# Table of density, lattice parameter a and minimum direct gap for crystals with the rock-salt structure

The table holds calculated density, lattice parameter a and minimum direct gap for 12 crystals with the rock-salt structure. The method was TPSS, and the program was VASP 6.6.1. Unlike the other values, the mean atomic mass follows directly from the formula.

<table>
<tr><th>crystal</th><th>density (g/cm³)</th><th>a (Å)</th><th>minimum direct gap (eV)</th><th>mean atomic mass (u)</th></tr>
<tr><td>AlN</td><td>4.06</td><td>4.0613</td><td>5.62</td><td>20</td></tr>
<tr><td>ZnO</td><td>6.82</td><td>4.2947</td><td>2.15</td><td>41</td></tr>
<tr><td>CaO</td><td>3.33</td><td>4.8201</td><td>4.14</td><td>28</td></tr>
<tr><td>YbSe</td><td>8.19</td><td>5.8905</td><td>2.81</td><td>126</td></tr>
<tr><td>SrS</td><td>3.58</td><td>6.0538</td><td>3.05</td><td>60</td></tr>
<tr><td>SrSe</td><td>4.45</td><td>6.2900</td><td>2.89</td><td>83</td></tr>
<tr><td>CaTe</td><td>4.27</td><td>6.3875</td><td>2.72</td><td>84</td></tr>
<tr><td>NaI</td><td>3.61</td><td>6.5030</td><td>3.90</td><td>75</td></tr>
<tr><td>PbTe</td><td>7.97</td><td>6.5340</td><td>0.87</td><td>167</td></tr>
<tr><td>BaSe</td><td>4.89</td><td>6.6491</td><td>2.31</td><td>108</td></tr>
<tr><td>SrTe</td><td>4.72</td><td>6.7166</td><td>2.56</td><td>108</td></tr>
<tr><td>BaTe</td><td>5.00</td><td>7.0587</td><td>2.08</td><td>132</td></tr>
</table>

There is a trend. A higher mean atomic mass tends to go with a larger lattice parameter a. Compare YbSe and NaI. The mean atomic mass is higher for YbSe, 126 u against 75 u. Still, the lattice parameter a of YbSe is smaller, 5.8905 Å against 6.5030 Å. PbTe and SrTe give a second exception. PbTe has the higher mean atomic mass, 167 u against 108 u. Yet its lattice parameter a is smaller, at 6.5340 Å against 6.7166 Å for SrTe. The lattice parameter a ranges from 4.0613 Å for AlN to 7.0587 Å for BaTe. Going down the group in CaTe 6.3875 Å, SrTe 6.7166 Å, BaTe 7.0587 Å, the lattice parameter a rises step by step.